### Hafnium vacancies and their calculated outward shift of the neighbours and maximum shift of a host atom

We used VASP 6.6.1 with r2SCAN to calculate the outward shift of the neighbours and maximum shift of a host atom of 11 hafnium vacancies, and the table summarizes what came out.

| crystal | crystal structure | defect | mean outward shift of neighbours (Å) | max. shift of a host atom (Å) |
|---|---|---|---|---|
| MgHf | R-3m | Hf vacancy, cell of 31 atoms | 0.01 | 0.059 |
| Hf4Al3 | P6/mmm | Hf vacancy (15-fold site), cell of 27 atoms | 0.03 | 0.075 |
| HfN | rock salt | Hf vacancy, cell of 53 atoms | 0.08 | 0.083 |
| HfAl3 | I4/mmm | Hf vacancy, cell of 31 atoms | -0.05 | 0.119 |
| HfSiS | P4/nmm | Hf vacancy, cell of 23 atoms | 0.01 | 0.121 |
| Hf2AlPt2Sb | I-42d | Hf vacancy, cell of 23 atoms | -0.01 | 0.136 |
| HfTiCO | R3m | Hf vacancy, cell of 27 atoms | 0.11 | 0.177 |
| Hf3TaSi8 | C222 | Hf vacancy (next to 2 Hf, 10 Si and 2 Ta), cell of 23 atoms | -0.04 | 0.235 |
| ZrHfTa2Si4 | Pmm2 | Hf vacancy, cell of 31 atoms | -0.07 | 0.247 |
| Hf2GaSb3 | P-4m2 | Hf vacancy, cell of 23 atoms | -0.09 | 0.522 |
| ZrHfSe4 | – | Hf vacancy, sheet, cell of 23 atoms | -0.13 | 0.774 |

The outward shift of the neighbours tends to run against the maximum shift of a host atom, being smaller for most crystals whose maximum shift of a host atom is larger. A counterexample is the Hf vacancy in HfTiCO, whose maximum shift of a host atom (0.177 Å) is larger than that of the Hf vacancy in MgHf (0.059 Å) but whose outward shift of the neighbours (0.11 Å) is larger than the value for the Hf vacancy in MgHf (0.01 Å).